Point defects in crystals that contain carbon: maximum atomic spin moment and maximum gap near the Fermi level

The table lists maximum atomic spin moment and maximum gap near the Fermi level for 12 point defects in crystals that contain carbon. All values were calculated with PBEsol in CP2K. All crystals were relaxed with r2SCAN first.

```
crystal   crystal structure                             defect  max. spin moment of an atom (μB)  max. gap near the Fermi level (eV)
CaCO3                  R-3c       Ca vacancy, cell of 39 atoms                              0.17                                 5.0
CuBC4N4               P-43m         Cd-doped, cell of 40 atoms                              0.09                                 3.0
CaCdC2O6                R-3         Ag-doped, cell of 40 atoms                              0.35                                 2.8
CO2                P4_12_12  Li interstitial, cell of 25 atoms                              0.40                                 2.8
MgCN2                  R-3m         Sb-doped, cell of 64 atoms                              0.87                                 2.4
SiCO4                I4_1md                             25% Ga                              0.35                                 2.1
CsAgC2             P4_2/mmc         As-doped, cell of 32 atoms                              0.51                                 1.8
AgCNO                   R3m   H interstitial, cell of 33 atoms                              0.52                                 1.5
CuCSN                P6_3mc         Se-doped, cell of 32 atoms                              0.54                                 1.1
SiC                  P6_3mc  Co interstitial, cell of 73 atoms                              0.65                                 0.9
Cs2PdC2               P-3m1         Ga-doped, cell of 30 atoms                              0.43                                 0.9
Na2PdC2               P-3m1         Rh-doped, cell of 30 atoms                              0.64                                 0.3
```

Of all entries, Sb-doped MgCN2 shows the largest maximum atomic spin moment (0.87 μB) and Cd-doped CuBC4N4 the smallest (0.09 μB). Sorting by maximum gap near the Fermi level brings out an inverse trend. A larger maximum gap near the Fermi level generally means a smaller maximum atomic spin moment. Sb-doped MgCN2 and Ga-doped Cs2PdC2 go against this. Sb-doped MgCN2 has the larger maximum gap near the Fermi level (2.4 eV against 0.9 eV), yet its maximum atomic spin moment is larger: 0.87 μB against 0.43 μB.